### Computed volume per atom and density, elemental crystals

Calculations with revPBE+D3(BJ) in the unnamed plane-wave code gave the volume per atom and density of the 17 elemental crystals in this table.

```
crystal       volume per atom (Å³)  density (g/cm³)
Os (hcp)                     13.90             22.7
Ca (Pm-3m)                   39.76              1.7
Sb (bcc)                     25.48              7.9
Ir (hcp)                     14.06             22.7
Hf (hcp)                     21.72             13.6
Sb (R-3m)                    28.88              7.0
Ag (fcc)                     16.49             10.9
Mg (hcp)                     21.27              1.9
V (bcc)                      12.51              6.8
Si (diamond)                 19.62              2.4
Ni (hcp)                     10.42              9.4
Nb (bcc)                     17.09              9.0
K (bcc)                      70.95              0.9
W (bcc)                      15.63             19.5
As (Pm-3m)                   19.06              6.5
Rb (bcc)                     89.56              1.6
I (Fmmm)                     36.08              5.8
```

Where the volume per atom is larger, the density tends to be lower. The tendency does not hold for Hf against V. With a volume per atom of 21.72 Å³ against 12.51 Å³, Hf still has a density of 13.6 g/cm³, which is higher than the 6.8 g/cm³ of V. Although Hf has more volume per atom than V, its mean atomic mass is 178.5 u against 50.9 u. As density is mean atomic mass over volume per atom, this makes Hf the denser. Compare Sb (R-3m) with Si as well. The volume per atom of Sb (R-3m) is larger (28.88 Å³ versus 19.62 Å³), while its density is higher (7.0 g/cm³ versus 2.4 g/cm³), which is another exception. Density is mean atomic mass over volume per atom. For Sb (R-3m) the volume per atom is larger than for Si, but the mean atomic mass, 121.8 u against 28.1 u, is larger by more, so Sb (R-3m) is the denser.